## Table of effective electron mass, ionisation energy, band gap and mean nearest-neighbour distance for single layers

For 6 single layers, the table gives effective electron mass, ionisation energy, band gap and mean nearest-neighbour distance as calculated with PBEsol in VASP.

| crystal | electron mass (mₑ) | ionisation energy (eV) | band gap (eV) | mean nearest-neighbour distance (Å) |
|---|---|---|---|---|
| SbAsO4 | 0.6 | 6.7 | 3.51 | 1.762 |
| ZrHfBr2N2 | 0.6 | 6.2 | 1.76 | 2.369 |
| CrSiTe3 | 0.7 | 4.9 | 0.36 | 2.519 |
| W2MoTe6 | 0.4 | 4.8 | 1.18 | 2.708 |
| Bi2Sb2TeSe5 | 0.1 | 5.6 | 0.60 | 2.860 |
| BiSb3Te4S2 | 0.1 | 5.1 | 0.71 | 2.921 |

Crystals with a larger mean nearest-neighbour distance mostly have a smaller effective electron mass. CrSiTe3 and SbAsO4 run against this: CrSiTe3 has the larger mean nearest-neighbour distance (2.519 Å against 1.762 Å), yet its effective electron mass is larger (0.7 mₑ against 0.6 mₑ). At 2.921 Å, the mean nearest-neighbour distance of BiSb3Te4S2 is the largest in the table. At 1.762 Å, that of SbAsO4 is the smallest.